Calculated mean nearest-neighbour distance and effective hole mass of crystals of space group Cm that contain chlorine

We report the calculated mean nearest-neighbour distance and effective hole mass of 7 crystals of space group Cm that contain chlorine. All values come from r2SCAN runs in VASP.

| crystal | mean nearest-neighbour distance (Å) | hole mass (mₑ) |
|---|---|---|
| In4Br3Cl | 2.95 | 0.371 |
| In4BrCl3 | 2.86 | 0.390 |
| Rb2Au2I5Cl | 2.77 | 0.331 |
| CsGeBr2Cl | 2.74 | 0.192 |
| Cs3Mg3BrCl8 | 2.74 | 1.653 |
| CsGeBrCl2 | 2.70 | 0.216 |
| Cs3P2Br7Cl2 | 2.70 | 1.159 |

The effective hole mass and the mean nearest-neighbour distance show no clear relation in this table.